The mean nearest-neighbour distance, density of states near the Fermi level and formation energy of 10 crystals that contain cadmium follow, all computed in VASP 6.6.1 with PBEsol.

<table>
<tr><th>crystal</th><th>structure</th><th>mean nearest-neighbour distance (Å)</th><th>DOS within 0.2 eV of the Fermi level (states/eV per atom)</th><th>formation energy (eV/atom)</th></tr>
<tr><td>Nb2Cd3Bi4</td><td>P-43m</td><td>2.784</td><td>0.8</td><td>0.5204</td></tr>
<tr><td>Cd2CuO3</td><td>Immm</td><td>2.033</td><td>0.1</td><td>-0.8419</td></tr>
<tr><td>Cd3N</td><td>P-6m2</td><td>2.520</td><td>0.5</td><td>0.4986</td></tr>
<tr><td>BeCdTeSe</td><td>R3m</td><td>2.628</td><td>0.3</td><td>-0.1812</td></tr>
<tr><td>Ca4Li2CdHg</td><td>R-3m</td><td>3.251</td><td>0.9</td><td>-0.2655</td></tr>
<tr><td>CaCdPd2</td><td>Heusler</td><td>2.878</td><td>0.4</td><td>-0.5210</td></tr>
<tr><td>BaMgCd2O4</td><td>P4/mmm</td><td>2.287</td><td>0.1</td><td>-1.4577</td></tr>
<tr><td>LaGaCd</td><td>P-6m2</td><td>2.920</td><td>0.8</td><td>-0.4899</td></tr>
<tr><td>Cd3SbAs</td><td>Pm-3m</td><td>2.780</td><td>0.9</td><td>0.4046</td></tr>
<tr><td>Cd2AsH</td><td>P4/mmm</td><td>2.359</td><td>0.3</td><td>0.1898</td></tr>
</table>

The crystals CaCdPd2 and LaGaCd have nearly the same mean nearest-neighbour distance, 2.878 Å and 2.920 Å, but clearly different densities of states near the Fermi level, 0.4 states/eV per atom and 0.8 states/eV per atom. Sorting by mean nearest-neighbour distance roughly sorts by density of states near the Fermi level too: the larger the mean nearest-neighbour distance, the higher the density of states near the Fermi level, on the whole. Exceptions exist, among them CaCdPd2 and Cd3SbAs. The mean nearest-neighbour distance of CaCdPd2 is larger (2.878 Å versus 2.780 Å), while its density of states near the Fermi level is lower (0.4 states/eV per atom versus 0.9 states/eV per atom).